## Point defects in crystals that contain silicon: maximum gap near the Fermi level and maximum atomic spin moment

The table below holds maximum gap near the Fermi level and maximum atomic spin moment for 17 point defects in crystals that contain silicon. All values were calculated with MS2 using VASP. Crystal structures were relaxed with r2SCAN before these calculations.

| crystal | crystal structure | defect | max. gap near the Fermi level (eV) | max. spin moment of an atom (μB) |
|---|---|---|---|---|
| Si3Ge2SnN8 | Pm | In-doped, cell of 28 atoms | 1.882 | 0.39 |
| ZrSiO4 | C2 | 25% Ga | 2.841 | 0.43 |
| TiSiC2 | R3m | B-doped, cell of 28 atoms | 0.789 | 0.25 |
| Si5Ge7N16 | P1 | N interstitial, cell of 29 atoms | 1.380 | 0.34 |
| Si3Ge3N8 | P-6 | Ge vacancy, cell of 27 atoms | 1.684 | 0.60 |
| Si2N2O | Cmc2_1 | B-doped, cell of 30 atoms | 5.064 | 0.32 |
| Si3N4 | P6_3/m | 8.33% In | 4.195 | 0.23 |
| MgSiO3 | C2/c | 25% Sb | 2.221 | 0.21 |
| Hf2SiGeO8 | I-4 | Hf vacancy (site 1 of 2), cell of 23 atoms | 2.968 | 0.62 |
| ZrSiGeSnO8 | Pm | 6.25% N | 1.611 | 0.61 |
| SiSnC2 | P-4m2 | Si vacancy, cell of 31 atoms | 0.421 | 0.37 |
| Si2SnN4 | Pm | Sb-doped, cell of 28 atoms | 0.634 | 0.32 |
| SiO2 | P4_12_12 | 12.5% Sb | 3.094 | 0.22 |
| Si5GeN8 | I-4 | 20% Al | 3.279 | 0.11 |
| SiGeO4 | P-42_1m | Si vacancy, cell of 23 atoms | 2.832 | 0.55 |
| Sr2SiCN4 | C2/m | B-doped, cell of 32 atoms | 0.811 | 0.34 |
| MgSiN2 | I-42d | Sb-doped, cell of 40 atoms | 1.643 | 0.22 |

Maximum atomic spin moment and maximum gap near the Fermi level show no consistent trend here.